# Silicon-doped crystals: distance to the site's neighbours and change in volume per atom

We calculated the distance to the site's neighbours and change in volume per atom of 9 silicon-doped crystals with PET-MAD-S 1.6, using UPET 0.3.1. The table shows the results.

| crystal | crystal structure | defect | mean distance to neighbours (Å) | change in volume (%) |
|---|---|---|---|---|
| GaIn3Te4 | P-1 | Si-doped, cell of 32 atoms | 2.9677 | -1.167 |
| Al4Cu | I4/mmm | Si-doped, cell of 25 atoms | 2.8074 | -0.612 |
| PdIrGe | P4/nmm | Si-doped, cell of 24 atoms | 2.3734 | -0.572 |
| Ga4SbAs3 | R3m | Si-doped, cell of 32 atoms | 2.3955 | -0.471 |
| Ga7Pt3 | Im-3m | Si-doped, cell of 40 atoms | 2.5212 | -0.378 |
| AlP | NiAs type | Si-doped, cell of 48 atoms | 2.5843 | 0.534 |
| P3N5 | Imm2 | Si-doped, cell of 32 atoms | 1.7882 | 1.482 |
| TaWC | P3m1 | Si-doped, cell of 27 atoms | 2.3542 | 2.992 |
| C | diamond | Si-doped, cell of 54 atoms | 1.7201 | 3.243 |

Crystals with a larger change in volume per atom mostly have a smaller distance to the site's neighbours. The tendency does not hold for Si-doped AlP and Si-doped PdIrGe. Although the change in volume per atom of Si-doped AlP is larger (0.534 % against -0.572 %), its distance to the site's neighbours is larger (2.5843 Å against 2.3734 Å).